Calculated values of densities for 13 crystals that contain strontium are collected in the table. The calculations used PBE in VASP. The mean atomic mass is not a result of the calculations but follows directly from the formula.

```
crystal,structure,density (g/cm³),mean atomic mass (u)
SrTa3,Cu3Au type,11.96,157.6
Sr2W,P6/mmm,7.14,119.7
Sr3Os,Cu3Au type,5.99,113.3
Sr3Ta2O,P6/mmm,3.81,106.8
SrRu3,Cu3Au type,9.22,97.7
SrNb,CsCl type,5.34,90.3
Sr3Nb,I4/mmm,3.97,88.9
Sr3NbZn,Pm-3m,3.50,84.2
SrCr,P4/mmm,3.59,69.8
Sr3Cl2,R-3c,3.09,66.8
Sr2AlO,Pmm2,3.62,54.6
SrZrO2,Cmmm,5.44,52.7
Sr2Al2O,P-1,2.93,49.0
```

With 11.96 g/cm³, SrTa3 has the highest density in the table, while Sr2Al2O has the lowest, 2.93 g/cm³. A tendency is clear: where the density is higher, the mean atomic mass is mostly higher too. Against the trend, the mean atomic mass of SrZrO2 (52.7 u) is lower than that of Sr3NbZn (84.2 u), even though the density of SrZrO2 is higher, 5.44 g/cm³ against 3.50 g/cm³. Although its atoms are heavier, Sr3NbZn is the less dense of the two because they take up more room: a volume per atom of 39.91 Å³ against 16.08 Å³ for SrZrO2. Density is the mean atomic mass divided by the volume per atom, so the extra room outweighs the extra mass.